**Computed band gaps for crystals that contain oxygen**

Runs in Quantum ESPRESSO 7.5 with WC gave the band gaps of the 14 crystals that contain oxygen listed in the table. The calculations started from structures already relaxed with PBEsol. Mean atomic masses were taken from the formulas, not from the calculations.

```
crystal             mean atomic mass (u)  band gap (eV)
HfSnPb2O6 (Pmm2)                    80.8            2.3
WMoPb2O8 (I-4)                      68.5            2.7
Ta2O5 (Pbam)                        63.1            3.0
ZrHfO4 (I4_1/a)                     55.6            4.3
ZrHf2TiO8 (Pm)                      52.0            3.5
ZrTi2TaO8 (Cmm2)                    41.3            0.0
ZrHfTi2O8 (I-4)                     41.1            3.2
ZrGeO4 (R-3m)                       38.0            1.7
BaCaTi2O6 (Fm-3m)                   36.9            1.8
SnSiO4 (Cmmm)                       35.1            2.0
TiNbO4 (P-4m2)                      34.1            0.0
ZrTiO4 (P2/c)                       33.8            2.8
ScFeO3 (R3c)                        29.8            0.0
Sc2ZnSiO6 (P2_1/c)                  27.9            4.3
```

The mean atomic mass and the band gap did not follow each other in any clear way here. The mean atomic mass of TiNbO4 (34.1 u) was close to that of ZrTiO4 (33.8 u). Their band gap still differed clearly, at 0.0 eV against 2.8 eV. The 4 crystals that contain hafnium had a mean band gap of 3.3 eV. The others had a mean of 1.8 eV. Measured band gaps are usually larger than those from WC.